Below you find the band gap, mean nearest-neighbour distance and lattice parameter b of 10 crystals of space group Pm that contain tin. None of these values were measured. They were calculated with optB88-vdW in SIESTA. One column is different from the others. The mean atomic mass comes from the formula, not from the calculations.

```
crystal      band gap (eV)  mean nearest-neighbour distance (Å)  mean atomic mass (u)  b (Å)
GeSn3Se4               0.7                               2.7640                 93.08  4.187
W2Sn2Te7Se             0.0                               2.7509                131.44  3.767
Sn4Se3S5               0.6                               2.6805                 72.67  3.829
Ge3SnS4                1.0                               2.5333                 58.10  3.846
Ni2Pd4GeSn2            0.0                               2.5107                 94.79  3.997
Ni2Pd4Ge2Sn            0.0                               2.5078                 89.67  3.606
Zn2CdSnO4              1.2                               2.0500                 53.23  3.360
Si4GeSnC2              0.0                               2.0072                 40.96  3.514
GeSn2N4                0.0                               1.9812                 52.30  3.367
Ge3Sn3N8               0.2                               1.9353                 49.01  3.306
```

The band gap and the mean nearest-neighbour distance do not follow each other in any clear way. Knowing one does not tell you the other in this table.